The table lists the electron affinity, minimum direct gap and ionisation energy of 7 films that contain selenium, all calculated with RPBE in GPAW 26.7.0. Before these calculations, all structures were relaxed with r2SCAN.

\begin{tabular}{lrrrrr}
\hline
crystal & crystal structure & film & electron affinity (eV) & minimum direct gap (eV) & ionisation energy (eV) \\
\hline
HfTiSe4(010) & P2\_1/m & 7.7 Å & 5.02 & 0.92 & 5.84 \\
HfSe2(001) & P2\_1/c & 9.9 Å & 4.14 & 1.08 & 5.16 \\
ZnHgSe2(11-20) & P3m1 & 6.2 Å & 3.98 & 1.60 & 5.59 \\
Hg2TeSe(11-20) & R3m & 4.6 Å & 3.53 & 1.43 & 4.96 \\
PbSe(110) & rock salt & 8.8 Å & 3.33 & 1.25 & 4.50 \\
SnPb2Se3(100) & Immm & 8.5 Å & 3.21 & 1.04 & 4.18 \\
Li2Se(110) & antifluorite & 4.3 Å & 1.05 & 3.81 & 4.83 \\
\hline
\end{tabular}

The ionisation energy and the electron affinity broadly go together: crystals whose ionisation energy is higher mostly have a larger electron affinity. An exception is ZnHgSe2(11-20): its ionisation energy is higher than that of HfSe2(001) (5.59 eV against 5.16 eV), yet its electron affinity is smaller (3.98 eV against 4.14 eV). No crystal in the table exceeds HfTiSe4(010) in ionisation energy (5.84 eV), and none falls below SnPb2Se3(100) (4.18 eV).